The calculations used PBEsol in VASP and cover 8 crystals that contain fluorine. For each, the table gives the volume per atom and band gap.

```
crystal,structure,volume per atom (Å³),band gap (eV)
BiCl2F,P4/mmm,32.4,1.281
InCoF4,P-43m,16.9,0.000
AgF,CsCl type,12.9,0.000
GaCuF4,Cmmm,12.3,0.000
BaSrLi2F6,P4/mmm,11.8,6.609
InF3,Pnma,11.5,3.028
LiAgH2F4,P2/m,10.5,2.414
Mg4OF6,P4_2/nmc,10.3,5.305
```

The largest volume per atom in the table belongs to BiCl2F, at 32.4 Å³, and the smallest volume per atom to Mg4OF6, at 10.3 Å³. In most cases, the crystals with the larger band gap have the smaller volume per atom. The tendency does not hold for BiCl2F and AgF. Although BiCl2F has a larger band gap, 1.281 eV compared with 0.000 eV, its volume per atom of 32.4 Å³ is larger than the 12.9 Å³ of AgF.